Calculated mean nearest-neighbour distance and Young's modulus of crystals that contain tin

All values in the table are calculated. They cover the mean nearest-neighbour distance and Young's modulus of 10 crystals that contain tin and come from PW91 runs in VASP.

```
crystal       structure  mean nearest-neighbour distance (Å)  Young's modulus (GPa)
GeSn4C3           P-43m                                2.309                    133
GeSn        zinc blende                                2.695                     72
SiSn5             P-3m1                                2.757                     55
SrCaSn2O6         Fm-3m                                2.213                    220
Si7Ge8Sn          P-4m2                                2.452                    123
Si6GeSn             R3m                                2.424                    126
GeSnO4             Cmmm                                1.957                    258
TiNiSn     half-Heusler                                2.578                    169
SiSn2Pb           P-4m2                                2.750                     49
SnPbTe2          P4/mmm                                3.245                     65
```

The mean nearest-neighbour distance generally runs against the Young's modulus: where one is higher, the other is usually smaller. Not every pair fits. TiNiSn has a Young's modulus of 169 GPa and Si6GeSn one of 126 GPa, yet the mean nearest-neighbour distance of TiNiSn (2.578 Å) is larger than that of Si6GeSn (2.424 Å). The largest mean nearest-neighbour distance belongs to SnPbTe2 (3.245 Å), the smallest mean nearest-neighbour distance to GeSnO4 (1.957 Å).